**The electron affinity, ionisation energy, surface energy and band gap of films that contain strontium from calculations**

This table gives calculated electron affinity, ionisation energy, surface energy and band gap for 15 films that contain strontium. All values come from PBEsol calculations that we run in SIESTA.

```
crystal          crystal structure    film  electron affinity (eV)  ionisation energy (eV)  surface energy (J/m²)  band gap (eV)
SrCuSb(11-20)             P6_3/mmc   4.5 Å                   2.462                   3.676                   0.95          1.214
SrMg2Bi2(11-20)              P-3m1   7.2 Å                   3.385                   3.932                   0.68          0.548
BaSrO4(100)                 Pmn2_1   7.6 Å                   0.463                   3.006                   0.55          2.543
SrF2(311)                 fluorite  10.6 Å                   0.855                   6.610                   1.01          5.756
SrMgO2(001)                   Pnma  16.3 Å                   2.295                   5.265                   1.36          2.970
BaSrZr2O6(100)               I-42m  11.6 Å                   2.095                   5.521                   1.30          3.427
SrAl2Si2(11-20)              P-3m1   8.4 Å                   3.077                   3.425                   0.95          0.348
SrNiO2(001)                   Cmcm   7.4 Å                   2.879                   3.042                   1.14          0.163
SrZn2Sb2(10-11)              P-3m1  10.4 Å                   3.671                   4.112                   0.69          0.441
Sr2Si(010)                    Pnma  10.3 Å                   1.405                   1.906                   0.77          0.500
BaSrI2F2(11-20)               R-3m   8.5 Å                   1.863                   5.267                   0.14          3.404
BaSrH4(101)                 P4/mmm   3.5 Å                   1.288                   3.961                   0.38          2.673
SrLi4P2(10-10)                R-3m   6.1 Å                   2.374                   2.654                   1.15          0.280
SrCaTi2O6(100)               I-42m  10.8 Å                   3.560                   6.177                   1.12          2.616
SrSnS3(010)                   Pnma   3.9 Å                   3.899                   6.441                   0.35          2.542
```

Of all the crystals here, SrF2(311) shows the largest band gap, at 5.756 eV, while SrNiO2(001) shows the smallest band gap, at 0.163 eV. The band gap and the ionisation energy mostly rise together: a larger band gap usually comes with a higher ionisation energy. BaSrO4(100) does not follow this trend. Its band gap is larger than that of SrZn2Sb2(10-11) (2.543 eV against 0.441 eV), but its ionisation energy is lower (3.006 eV against 4.112 eV). For the band gap, we find a mean of 3.012 eV among the 4 crystals that contain barium and a mean of 1.580 eV among the others.